Below are 6 magnesium vacancies in crystals that contain oxygen with their maximum gap near the Fermi level and maximum atomic spin moment, all calculated with PBE+D3(BJ) using SIESTA. All crystal structures had first been relaxed with PBEsol.

| crystal | crystal structure | defect | max. gap near the Fermi level (eV) | max. spin moment of an atom (μB) |
|---|---|---|---|---|
| MgAlGaO4 | Imma | Mg vacancy, cell of 27 atoms | 3.26 | 0.455 |
| MgGa2O4 | spinel | Mg vacancy, cell of 27 atoms | 2.78 | 0.477 |
| Mg3CdO4 | Pm-3m | Mg vacancy, cell of 31 atoms | 1.77 | 0.005 |
| MgZnO2 | P3m1 | Mg vacancy, cell of 35 atoms | 2.01 | 0.325 |
| MgZnCd2O4 | Pm | Mg vacancy, cell of 31 atoms | 0.79 | 0.313 |
| MgSiO3 | C2/m | Mg vacancy, cell of 29 atoms | 4.09 | 0.582 |

Of these, the Mg vacancy in MgSiO3 has the largest maximum gap near the Fermi level (4.09 eV) and the Mg vacancy in MgZnCd2O4 the smallest maximum gap near the Fermi level (0.79 eV). Where the maximum gap near the Fermi level is larger, the maximum atomic spin moment tends to be larger as well. The tendency does not hold for the Mg vacancy in MgAlGaO4 against the Mg vacancy in MgGa2O4. With a maximum gap near the Fermi level of 3.26 eV against 2.78 eV, the Mg vacancy in MgAlGaO4 still has a maximum atomic spin moment of 0.455 μB, which is smaller than the 0.477 μB of the Mg vacancy in MgGa2O4.